## Results for crystals of space group Cm: formation energy, minimum optical phonon frequency and shear modulus

Using SevenNet 0.13.0 with SevenNet-l3i5, we computed formation energy, minimum optical phonon frequency and shear modulus for 15 crystals of space group Cm. The values follow. Mean atomic masses come directly from the formulas, not from the calculations.

| crystal | formation energy (eV/atom) | mean atomic mass (u) | min. optical phonon at Γ (cm⁻¹) | shear modulus (GPa) |
|---|---|---|---|---|
| ZrTa2CN2 | −0.90 | 82.19 | 95 | 96 |
| MgZnCd3Te5 | −0.55 | 106.49 | 30 | 13 |
| AlGaInAs3 | −0.36 | 72.72 | 67 | 28 |
| MgZnHg3Te5 | −0.37 | 132.95 | 22 | 13 |
| Sc3InO6 | −2.98 | 34.57 | 65 | 47 |
| AlGaIn3P3N2 | −0.21 | 56.21 | 57 | 31 |
| Si5Ge6Pb | 0.09 | 65.28 | 45 | 31 |
| ZnNiAgPd | −0.08 | 84.59 | 85 | 37 |
| WSiGe | −0.14 | 94.85 | 65 | 92 |
| Mg3Cd2Te3Se2 | −0.81 | 83.85 | 33 | 13 |
| MgZn4O5 | −1.67 | 36.58 | 103 | 40 |
| Zn6Al3GaO12 | −1.95 | 33.41 | 61 | 49 |
| Al3BiO6 | −2.37 | 38.59 | 71 | 32 |
| La2SiGeO7 | −2.88 | 44.59 | 59 | 34 |
| NaLiY2Te4 | −1.29 | 89.77 | 38 | 14 |

Crystals whose shear modulus is higher tend to have a higher minimum optical phonon frequency as well. This does not hold for Zn6Al3GaO12 and Al3BiO6. Although Zn6Al3GaO12 has the higher shear modulus (49 GPa against 32 GPa), its minimum optical phonon frequency of 61 cm⁻¹ is lower than the 71 cm⁻¹ of Al3BiO6.